This entry collects surface energy and mean nearest-neighbour distance for 7 films with (001) faces that contain sulfur. None of the values is measured: I calculated all of them in UPET with PET-OMat-S.

```
crystal         crystal structure    film  surface energy (J/m²)  mean nearest-neighbour distance (Å)
SrS(001)                rock salt   9.0 Å                   0.38                                2.997
PdSbS(001)                  P2_13   9.4 Å                   0.40                                2.497
KMnS2(001)                   C2/c  12.2 Å                   0.52                                2.439
NiSbS(001)                  P2_13  11.7 Å                   0.40                                2.387
Co2SbAsS2(001)               P2_1  11.5 Å                   0.77                                2.285
NiS(001)                rock salt  11.6 Å                   0.29                                2.284
ZnS(001)                 P4_2/mnm   7.6 Å                   0.43                                2.272
```

No crystal here exceeds the surface energy of Co2SbAsS2(001), which is 0.77 J/m², and none falls below that of NiS(001), which is 0.29 J/m². Sorting the crystals by surface energy brings no clear order into their mean nearest-neighbour distance.